**Volumes per atom across crystals of space group Pna2_1**

This table holds calculated values of the volumes per atom for 8 crystals of space group Pna2_1. The calculations were done in UPET at the PET-OMat-S+D3(BJ) level. The mean atomic mass follows from the formula and does not depend on the calculations.

```
crystal  volume per atom (Å³)  mean atomic mass (u)
MgGeSb2                  31.2                  85.1
ZnCl2                    24.7                  45.4
CdP2                     23.0                  58.1
ZnGeAs2                  22.6                  72.0
MgGeP2                   21.8                  39.7
ZnGeN2                   11.5                  41.5
LiH3CO3                   9.5                   8.7
Al2O3                     9.1                  20.4
```

The volume per atom ranges from 9.1 Å³ for Al2O3 up to 31.2 Å³ for MgGeSb2. There is a general tendency for the mean atomic mass to be higher in crystals whose volume per atom is larger. Not every pair follows this. Although ZnCl2 has a larger volume per atom than ZnGeAs2 (24.7 Å³ against 22.6 Å³), its mean atomic mass is lower (45.4 u against 72.0 u).